### Computed band gaps for crystals of space group I4/mcm

Calculated with HSEsol in VASP, the band gaps of 10 crystals of space group I4/mcm are collected in the table below. The crystal structures had been relaxed with PBE before these calculations. The column of mean atomic mass needs no calculation, since it follows from the formula.

```
crystal    band gap (eV)  mean atomic mass (u)
KBa4Sb3O             1.6                107.74
SrSnO3               3.0                 50.87
LaLuO3               4.4                 72.38
LaScO3               4.6                 46.37
RbBa4Sb3O            1.6                112.90
MgPbSe2              0.4                 97.36
Ba3HfO5              3.8                 74.50
Ba3TiO5              4.1                 59.98
LaAlO3               4.9                 42.78
Ba4NaSb3O            1.1                105.95
```

Taken over the whole table, a lower mean atomic mass is mostly found together with a larger band gap. An exception is RbBa4Sb3O against MgPbSe2: RbBa4Sb3O has the larger band gap of the two (1.6 eV against 0.4 eV), yet its mean atomic mass of 112.90 u is higher than that of MgPbSe2 (97.36 u).